## Longitudinal speed of sound, shear modulus and mean nearest-neighbour distance of crystals that contain titanium

Here we have 11 crystals that contain titanium, and for each one the table lists the longitudinal speed of sound, shear modulus and mean nearest-neighbour distance, all calculated with PET-OMat-S in UPET 0.3.1.

| crystal | longitudinal speed of sound (km/s) | shear modulus (GPa) | mean nearest-neighbour distance (Å) |
|---|---|---|---|
| Cs2MgTiBr6 (P-3m1) | 2.15 | 5 | 2.9448 |
| NaTiAs (P4/nmm) | 4.23 | 20 | 2.7686 |
| TiCrSb2 (P-3m1) | 4.44 | 41 | 2.7517 |
| Ti2GaMo (P4/mmm) | 5.58 | 58 | 2.7327 |
| Zr2HfTiSi4Ge4 (C2) | 5.84 | 82 | 2.6660 |
| Ti2CuRh (P4mm) | 5.46 | 57 | 2.6086 |
| TiTaSi (P-62m) | 5.78 | 96 | 2.5820 |
| Hf2Ti2C3N (R-3m) | 7.06 | 170 | 2.2221 |
| Hf3Ti5N8 (P2/m) | 7.14 | 146 | 2.1562 |
| HfTi3NbN5 (I4mm) | 7.68 | 139 | 2.1351 |
| TiTa5C3N3 (Imm2) | 6.28 | 152 | 2.0993 |

If we look down the shear modulus column, Hf2Ti2C3N has the highest shear modulus, 170 GPa, while Cs2MgTiBr6 has the lowest shear modulus, 5 GPa. On the whole, mean nearest-neighbour distance and shear modulus pull in opposite directions, in the sense that crystals whose mean nearest-neighbour distance is larger mostly have a lower shear modulus.

Take Hf2Ti2C3N and HfTi3NbN5, though. The mean nearest-neighbour distance of Hf2Ti2C3N is larger, 2.2221 Å to 2.1351 Å, but its shear modulus, at 170 GPa, is higher than the 139 GPa of HfTi3NbN5. On average, the 4 crystals that contain nitrogen come to a shear modulus of 152 GPa, while the remaining crystals average 51 GPa.

Here the calculations say nothing about whether each crystal can be made. Some of them exist only on paper.